### Phonon-limited resistivity at 300 K, basal-plane product of resistivity and mean free path and minimum optical phonon frequency of crystals of space group P6_3/mmc

Below are 7 crystals of space group P6_3/mmc with their phonon-limited resistivity at 300 K, basal-plane product of resistivity and mean free path and minimum optical phonon frequency, all computed at the PBEsol level using the unnamed plane-wave code.

```
crystal  resistivity from phonons at 300 K (μΩ cm)  basal-plane product of resistivity and mean free path (×10⁻¹⁶ Ω m²)  min. optical phonon at Γ (cm⁻¹)
Sc2In                                         65.8                                                                 21.2                            68.73
LaZnSi                                        49.7                                                                 14.2                           102.37
OsB2                                          42.0                                                                 18.6                           132.31
LiAgGe                                        21.4                                                                 13.4                            32.01
LiAuGe                                        20.1                                                                 13.8                            37.47
Rh                                             7.2                                                                  4.3                            95.14
Cu                                             2.0                                                                  6.6                            83.93
```

Crystals with a larger basal-plane product of resistivity and mean free path tend to have a higher phonon-limited resistivity at 300 K as well. Despite a basal-plane product of resistivity and mean free path of 18.6 ×10⁻¹⁶ Ω m², larger than the 14.2 ×10⁻¹⁶ Ω m² of LaZnSi, OsB2 has a phonon-limited resistivity at 300 K of 42.0 μΩ cm, which is lower than the 49.7 μΩ cm of LaZnSi. In this set, the basal-plane product of resistivity and mean free path is largest for Sc2In (21.2 ×10⁻¹⁶ Ω m²) and smallest for Rh (4.3 ×10⁻¹⁶ Ω m²).